Table of elastic constant C33 and Poisson's ratio for 11 crystals that contain aluminium. The calculations were done in UPET with PET-OMat-S.

| crystal | structure | C33 (GPa) | Poisson's ratio |
|---|---|---|---|
| Al4Te3 | R-3m | 73.4 | 0.2599 |
| AlGa5Sb6 | P31m | 94.2 | 0.2423 |
| Al4CoAs4Se | R3m | 102.0 | 0.2807 |
| Al7Ni | P-6m2 | 117.2 | 0.4395 |
| ZnAl4Pd | I422 | 151.8 | 0.4060 |
| AlCuIrRu | P4mm | 194.0 | 0.3228 |
| Al4Ni3Rh | P4/mmm | 217.4 | 0.3329 |
| AlGa4P3N2 | R3m | 220.7 | 0.2625 |
| Al5RhW2 | P4/mmm | 265.9 | 0.3122 |
| AlFe6Si | R-3m | 357.3 | 0.3035 |
| Ta5AlC6 | P-3m1 | 501.2 | 0.2607 |

Ta5AlC6 comes out with the highest elastic constant C33, 501.2 GPa. The lowest elastic constant C33 belongs to Al4Te3, at 73.4 GPa. Sorting by Poisson's ratio leaves the elastic constant C33 column without any clear trend. Al4Te3 and Ta5AlC6 have nearly the same Poisson's ratio (0.2599 and 0.2607) but clearly different elastic constants C33: 73.4 GPa and 501.2 GPa.